## The surface energy and mean nearest-neighbour distance of films that contain vanadium as calculated

Below are 7 films that contain vanadium with their surface energy and mean nearest-neighbour distance. All values are calculated, with PET-MAD-S 1.6 in UPET 0.3.1.

| crystal | crystal structure | film | surface energy (J/m²) | mean nearest-neighbour distance (Å) |
|---|---|---|---|---|
| VW3(010) | Cmmm | 4.4 Å | 3.40 | 2.5795 |
| VNi2(001) | Immm | 7.5 Å | 2.82 | 2.4635 |
| Ta2VC3(001) | Immm | 13.7 Å | 3.61 | 2.1291 |
| Nb2VN3(100) | Pmn2_1 | 8.7 Å | 3.23 | 2.0751 |
| Ti2VC2N(110) | I4mm | 6.3 Å | 1.59 | 2.0506 |
| VMoN2(10-10) | P-3m1 | 7.2 Å | 2.28 | 2.0246 |
| VSiC2(11-20) | P3m1 | 4.7 Å | 2.36 | 1.8354 |

Where the mean nearest-neighbour distance is larger, the surface energy tends to be higher too. I note Ti2VC2N(110) and VSiC2(11-20) as one departure from the rule. The mean nearest-neighbour distance of Ti2VC2N(110) (2.0506 Å) is larger than that of VSiC2(11-20) (1.8354 Å), and still its surface energy, 1.59 J/m², is lower than 2.36 J/m². In mean nearest-neighbour distance, Nb2VN3(100) and Ti2VC2N(110) are almost equal, at 2.0751 Å and 2.0506 Å. In surface energy they are not, at 3.23 J/m² and 1.59 J/m².